Reading a table of elastic constant C12, longitudinal speed of sound, volume per atom and effective electron mass for crystals of space group P6_3mc

Each row of the table is one of 10 crystals of space group P6_3mc, and the columns give the elastic constant C12, longitudinal speed of sound, volume per atom and effective electron mass. These values were obtained by calculation with PBEsol in the unnamed code.

```
crystal   C12 (GPa)  longitudinal speed of sound (km/s)  volume per atom (Å³)  electron mass (mₑ)
Mg2Pt3O8     140.11                               4.978                  11.3               1.326
Mg2Pd3O8     134.05                               5.994                  11.0               1.348
AlGaInN3     112.84                               7.021                  12.4               0.144
YScCO         91.45                               7.161                  15.0               0.782
YGaCO         81.67                               7.003                  13.5               0.622
YAlCO         80.85                               8.134                  13.2               0.470
CaHgSO        55.81                               3.954                  19.4               0.165
ZnHgS2        50.83                               3.942                  22.1               0.062
CaInAsO       45.57                               4.523                  20.9               0.126
CuSeCN        32.02                               4.322                  19.1               0.468
```

As a rough rule, crystals with a larger volume per atom tend to have a lower elastic constant C12. YScCO and YAlCO run against this tendency. YScCO has the larger volume per atom of the two (15.0 Å³ and 13.2 Å³), while its elastic constant C12 is higher (91.45 GPa and 80.85 GPa). Judging by volume per atom alone, you might expect the trend to hold for ZnHgS2 and CuSeCN, since ZnHgS2 has the larger volume per atom (22.1 Å³ against 19.1 Å³). It does not hold here either: the elastic constant C12 of ZnHgS2, 50.83 GPa, is higher than the 32.02 GPa found for CuSeCN.